**Calculated mean nearest-neighbour distance and effective hole mass of single layers**

Each row gives the mean nearest-neighbour distance and effective hole mass of one of 14 single layers, as calculated with r2SCAN+D3(BJ)-ATM in the unnamed plane-wave code.

| crystal | mean nearest-neighbour distance (Å) | hole mass (mₑ) |
|---|---|---|
| GeBiTe3 | 2.667 | 0.67 |
| InSe | 2.645 | 3.71 |
| Sn4Se5S3 | 2.633 | 0.43 |
| CaBiS2F | 2.495 | 0.09 |
| GaSe | 2.445 | 2.52 |
| NbReMoS6 | 2.399 | 3.04 |
| ZrS3 | 2.337 | 0.52 |
| Zr4IN4Cl3 | 2.328 | 0.52 |
| GaTeCl | 2.325 | 0.30 |
| Zr8IBrN8Cl6 | 2.319 | 0.51 |
| Zr4BrN4Cl3 | 2.311 | 0.50 |
| ZrTiS6 | 2.291 | 0.50 |
| Sn2O3 | 2.071 | 0.96 |
| CdMoTeO6 | 1.860 | 3.57 |

Of all entries, InSe has the largest effective hole mass, at 3.71 mₑ, and CaBiS2F the smallest, at 0.09 mₑ. In this table, mean nearest-neighbour distance and effective hole mass show no clear relation. GeBiTe3 and InSe have nearly the same mean nearest-neighbour distance (2.667 Å and 2.645 Å) but clearly different effective hole mass (0.67 mₑ and 3.71 mₑ).